### Crystals of space group I-42d: minimum direct gaps

Calculations with LDA in GPAW 26.7.0 gave the minimum direct gaps of the 8 crystals of space group I-42d listed here. The crystal structures had been relaxed beforehand with HSE06. The mean atomic mass was not a calculated result. It followed directly from the chemical formula.

```
crystal  mean atomic mass (u)  minimum direct gap (eV)
ZnSnP2                   61.5                      0.6
AlCuTe2                  86.4                      0.9
MgPbP2                   73.4                      0.4
CdSiP2                   50.6                      1.2
GaCuTe2                  97.1                      0.2
SiO2                     20.0                      6.7
MgSiP2                   28.6                      1.2
AlAgTe2                  97.5                      1.0
```

Crystals with a larger minimum direct gap tended to have a lower mean atomic mass. Compared with MgPbP2, AlAgTe2 had a larger minimum direct gap, 1.0 eV against 0.4 eV, but a higher mean atomic mass, 97.5 u against 73.4 u, contrary to the tendency. No crystal in the table exceeded SiO2 in minimum direct gap, which came to 6.7 eV, and none fell below GaCuTe2, at 0.2 eV.